For 12 crystals with the rock-salt structure, density and lattice parameter a were computed with BLYP, using the unnamed plane-wave code, and are collected below. The mean atomic mass is not a calculated result but follows directly from the formula.

```
crystal,density (g/cm³),a (Å),mean atomic mass (u)
CsBr,3.27,7.560,106
TlBr,5.61,6.955,142
GeSe,5.09,5.828,76
ZrC,6.35,4.761,52
LiCl,1.97,5.232,21
ScS,3.43,5.305,39
LaBi,7.37,6.792,174
YSb,5.57,6.309,105
KBr,2.50,6.815,60
TaN,14.49,4.471,97
PbSe,7.40,6.357,143
SnSe,5.46,6.218,99
```

Of all entries, CsBr comes out with the largest lattice parameter a (7.560 Å) and TaN with the smallest lattice parameter a (4.471 Å). Set side by side, lattice parameter a and mean atomic mass mostly move in the same direction, a larger lattice parameter a going with a higher mean atomic mass. An exception is CsBr against LaBi. Its lattice parameter a is larger (7.560 Å against 6.792 Å), yet its mean atomic mass is lower (106 u against 174 u). Although LaBi and KBr hardly differ in lattice parameter a (6.792 Å versus 6.815 Å), their mean atomic mass values, 174 u and 60 u, are clearly different.